Density of states near the Fermi level, surface energy and work function of films that contain hafnium: calculated values

In the table that follows, 13 films that contain hafnium are listed together with their density of states near the Fermi level, surface energy and work function. These values were not measured but calculated, with PBEsol in GPAW.

\begin{tabular}{lrrrrr}
\hline
crystal & crystal structure & film & DOS within 0.2 eV of the Fermi level (states/eV per atom) & surface energy (J/m²) & work function (eV) \\
\hline
HfTiN2(010) & Pmmn & 6.6 Å & 0.333 & 1.541 & 2.466 \\
Zr2HfN3(001) & I4/mmm & 20.4 Å & 0.332 & 1.658 & 2.183 \\
ZrHfNbN3(010) & Imm2 & 8.9 Å & 0.405 & 1.682 & 2.492 \\
HfCo2Si(110) & P4/mmm & 7.9 Å & 0.646 & 1.816 & 4.014 \\
Hf4CN2(100) & I-4m2 & 4.5 Å & 0.390 & 1.840 & 3.068 \\
HfNi(010) & Cmcm & 4.9 Å & 0.898 & 1.884 & 3.813 \\
Hf2AsP(11-20) & P6\_3/mmc & 9.2 Å & 0.464 & 1.948 & 4.006 \\
Hf2Ge(101) & I4/mcm & 6.2 Å & 0.939 & 2.205 & 3.525 \\
HfTiSiC(100) & Pmn2\_1 & 4.6 Å & 0.629 & 2.344 & 3.417 \\
Hf2Ag(001) & I4/mmm & 17.7 Å & 1.088 & 2.970 & 3.912 \\
Zr2Hf3TiN6(100) & C2/m & 4.7 Å & 0.628 & 3.051 & 3.396 \\
HfMoSi(100) & Pnma & 13.8 Å & 0.552 & 3.179 & 3.378 \\
HfC(110) & rock salt & 6.5 Å & 0.280 & 3.825 & 3.359 \\
\hline
\end{tabular}

Where the work function was larger, the density of states near the Fermi level was mostly higher too. This did not hold for Hf2AsP(11-20) and Hf2Ge(101). The work function of Hf2AsP(11-20) was larger (4.006 eV against 3.525 eV), while its density of states near the Fermi level was lower (0.464 states/eV per atom against 0.939 states/eV per atom).